Take 16 point defects in crystals that contain barium. Their change in volume per atom and distance to the site's neighbours, as listed below, were obtained from SevenNet-0 calculations in SevenNet.

```
crystal       crystal structure                                           defect  change in volume (%)  mean distance to neighbours (Å)
Ba2SrZr2SnO9               Cmmm                       Cl-doped, cell of 30 atoms                   4.5                           2.4910
BaSrTa2O6                P4/mmm                       Cl-doped, cell of 40 atoms                   2.5                           2.3265
BaPdSiGe2                  I4mm                       In-doped, cell of 25 atoms                   1.7                           2.7995
Ba2ZrHfO6                P4/mmm                        N-doped, cell of 30 atoms                   0.8                           2.1050
BaClF                    P4/nmm                                          12.5% O                   0.7                           2.6160
BaTi2PbO6                  I4mm                        N-doped, cell of 30 atoms                   0.4                           1.7544
Ba3SrMo4O16                  P1                        N-doped, cell of 48 atoms                   0.4                           1.7638
BaIr2B2                  I4/mmm                        O-doped, cell of 25 atoms                   0.2                           2.4611
Ba3ZnRu2O9                P-3m1                       Rh-doped, cell of 30 atoms                   0.2                           2.0476
BaAl4                      Immm  11.1% Rb, −3% biaxial strain in the (100) plane                   0.1                           3.5531
Ba2LaRuO6                   R-3                                           25% Ir                   0.0                           1.9912
Ba5Si3                   P4/ncc                       La-doped, cell of 32 atoms                  -0.6                           3.6734
Ba3SrNb2O9                P-3m1                       Ti-doped, cell of 30 atoms                  -0.8                           1.8489
Ba3Ti2O7                   Fmm2                        H-doped, cell of 24 atoms                  -1.3                           2.1343
BaPtSi3                    I4mm                       Fe-doped, cell of 25 atoms                  -1.5                           2.3283
BaO2                     I4/mmm                       Sr-doped, cell of 24 atoms                  -1.9                           2.7312
```

Cl-doped Ba2SrZr2SnO9 has the largest change in volume per atom here, 4.5 %. Sr-doped BaO2 has the smallest, -1.9 %. Sorting by distance to the site's neighbours does not sort the change in volume per atom. The two look unrelated in this set of crystals. Now split the table. 4 crystals contain strontium. Their mean change in volume per atom is 1.6 %. The others average -0.1 %. Cl-doped Ba2SrZr2SnO9 and O-doped BaIr2B2 almost match in distance to the site's neighbours: 2.4910 Å against 2.4611 Å. In change in volume per atom they differ clearly: 4.5 % against 0.2 %.